The following table gives calculated elastic constant C13, elastic constant C12, density and longitudinal speed of sound for 13 crystals that contain hafnium. The calculations used PET-OMAD-S and were carried out with UPET 0.3.1.

```json
[
  {"crystal": "MgHfSb2", "structure": "R-3m", "C13 (GPa)": 57, "C12 (GPa)": 37, "density (g/cm³)": 7.478, "longitudinal speed of sound (km/s)": 3.484},
  {"crystal": "HfSiSe", "structure": "P4/nmm", "C13 (GPa)": 78, "C12 (GPa)": 84, "density (g/cm³)": 8.977, "longitudinal speed of sound (km/s)": 4.894},
  {"crystal": "Hf2Si2SeS", "structure": "P4mm", "C13 (GPa)": 83, "C12 (GPa)": 94, "density (g/cm³)": 8.571, "longitudinal speed of sound (km/s)": 5.224},
  {"crystal": "Hf2CN", "structure": "P4/mmm", "C13 (GPa)": 93, "C12 (GPa)": 178, "density (g/cm³)": 13.488, "longitudinal speed of sound (km/s)": 5.931},
  {"crystal": "HfSe", "structure": "WC type", "C13 (GPa)": 96, "C12 (GPa)": 78, "density (g/cm³)": 11.380, "longitudinal speed of sound (km/s)": 4.768},
  {"crystal": "HfTaC", "structure": "R3m", "C13 (GPa)": 98, "C12 (GPa)": 118, "density (g/cm³)": 13.896, "longitudinal speed of sound (km/s)": 3.963},
  {"crystal": "Hf3CN2", "structure": "I4/mmm", "C13 (GPa)": 101, "C12 (GPa)": 193, "density (g/cm³)": 13.670, "longitudinal speed of sound (km/s)": 5.894},
  {"crystal": "Hf2Hg", "structure": "I4/mmm", "C13 (GPa)": 113, "C12 (GPa)": 67, "density (g/cm³)": 14.694, "longitudinal speed of sound (km/s)": 3.028},
  {"crystal": "Hf2TiNb2N5", "structure": "I4mm", "C13 (GPa)": 119, "C12 (GPa)": 249, "density (g/cm³)": 10.264, "longitudinal speed of sound (km/s)": 6.787},
  {"crystal": "Hf3Pt4", "structure": "I4/mmm", "C13 (GPa)": 123, "C12 (GPa)": 146, "density (g/cm³)": 17.726, "longitudinal speed of sound (km/s)": 3.739},
  {"crystal": "Hf5C2N3", "structure": "R-3m", "C13 (GPa)": 157, "C12 (GPa)": 130, "density (g/cm³)": 13.572, "longitudinal speed of sound (km/s)": 5.891},
  {"crystal": "HfTaV2N4", "structure": "P3m1", "C13 (GPa)": 175, "C12 (GPa)": 179, "density (g/cm³)": 11.145, "longitudinal speed of sound (km/s)": 6.709},
  {"crystal": "HfTiVN3", "structure": "P-3m1", "C13 (GPa)": 199, "C12 (GPa)": 166, "density (g/cm³)": 9.110, "longitudinal speed of sound (km/s)": 7.135}
]
```

Values of the longitudinal speed of sound lie between 3.028 km/s, for Hf2Hg, and 7.135 km/s, for HfTiVN3. The elastic constant C12 and the longitudinal speed of sound broadly increase together: where the elastic constant C12 is higher, the longitudinal speed of sound is usually higher. Hf3CN2 and HfTiVN3 run against the tendency: with an elastic constant C12 of 193 GPa against 166 GPa, Hf3CN2 has the higher elastic constant C12, whereas its longitudinal speed of sound, 5.894 km/s against 7.135 km/s, is lower. Hf3Pt4 and HfSiSe also do not follow the tendency. The elastic constant C12 of Hf3Pt4 is 146 GPa and that of HfSiSe is 84 GPa, so Hf3Pt4 has the higher elastic constant C12. Its longitudinal speed of sound, however, is 3.739 km/s, which is lower than the 4.894 km/s of HfSiSe. Averaged over the 6 crystals that contain nitrogen, the longitudinal speed of sound is 6.391 km/s, while the remaining crystals average 4.157 km/s. The data set includes crystals that exist only on paper. Whether each of them can be made is not something these calculations reveal.